# The surface energy, minimum direct gap and ionisation energy of films that contain sulfur

The table below lists the calculated surface energy, minimum direct gap and ionisation energy of 14 films that contain sulfur. All values were obtained with LDA in VASP.

| crystal | crystal structure | film | surface energy (J/m²) | minimum direct gap (eV) | ionisation energy (eV) |
|---|---|---|---|---|---|
| Li2Bi2Se3S(100) | Imm2 | 8.4 Å | 0.418 | 0.679 | 5.0 |
| CdHgSeS(11-20) | P3m1 | 8.4 Å | 0.339 | 1.210 | 5.9 |
| SnS2(110) | I-42d | 7.6 Å | 0.709 | 1.256 | 6.4 |
| Cd5Te4S(11-20) | R3m | 6.7 Å | 0.358 | 1.437 | 5.5 |
| Zr2SN2(11-20) | P6_3/mmc | 5.4 Å | 1.780 | 1.464 | 6.4 |
| PbS(001) | rock salt | 5.9 Å | 0.247 | 1.472 | 4.6 |
| Pb3TeSeS(11-20) | P3m1 | 4.3 Å | 0.337 | 1.510 | 5.0 |
| AgGaS2(110) | I-42d | 5.9 Å | 0.551 | 1.666 | 6.2 |
| In2S3(0001) | R-3c | 8.7 Å | 0.189 | 1.732 | 7.0 |
| Pb3SeS2(11-20) | P-3m1 | 4.2 Å | 0.347 | 1.745 | 5.0 |
| Na2S(110) | antifluorite | 6.8 Å | 0.497 | 2.192 | 4.7 |
| Zn2GeS4(101) | I-42m | 14.0 Å | 0.502 | 2.417 | 6.4 |
| BaS(110) | rock salt | 4.4 Å | 0.653 | 2.443 | 4.2 |
| Zn4SeS3(11-20) | P3m1 | 7.6 Å | 0.540 | 2.525 | 6.2 |

Knowing the minimum direct gap of one of these crystals says little about its surface energy. Similar minimum direct gaps of 1.464 eV and 1.472 eV conceal a clear difference in surface energy between Zr2SN2(11-20) and PbS(001): 1.780 J/m² compared with 0.247 J/m². The minimum direct gap ranges from 0.679 eV for Li2Bi2Se3S(100) to 2.525 eV for Zn4SeS3(11-20).